# Crystals that contain phosphorus: bulk modulus and band gap

The 10 crystals that contain phosphorus in the following table are characterised by their bulk modulus and band gap, each value being the result of a calculation with PBE in VASP.

| crystal | bulk modulus (GPa) | band gap (eV) |
|---|---|---|
| B4P3N (Pm-3m) | 182 | 0.00 |
| Si3P4 (P6_3) | 73 | 0.27 |
| Al6As3PN2 (P31m) | 91 | 0.00 |
| NbP (rock salt) | 171 | 0.00 |
| KBa4P3O (I4/mcm) | 31 | 1.28 |
| GaP (NiAs type) | 85 | 0.00 |
| TiMoP2 (Imm2) | 178 | 0.00 |
| Lu2PN (P4/mmm) | 111 | 0.00 |
| Sn2Pb2P2BrCl (P2/m) | 40 | 0.00 |
| Al4SbP3 (P-43m) | 72 | 0.57 |

Comparing the bulk modulus with the band gap, one finds that a higher bulk modulus goes with a smaller band gap in most of the table. A departure from this tendency is seen for Si3P4 and Sn2Pb2P2BrCl. Of the two, Si3P4 has the higher bulk modulus, 73 GPa compared with 40 GPa, whereas its band gap, 0.27 eV, is larger than the 0.00 eV of Sn2Pb2P2BrCl. The bulk moduli range from 31 GPa for KBa4P3O up to 182 GPa for B4P3N.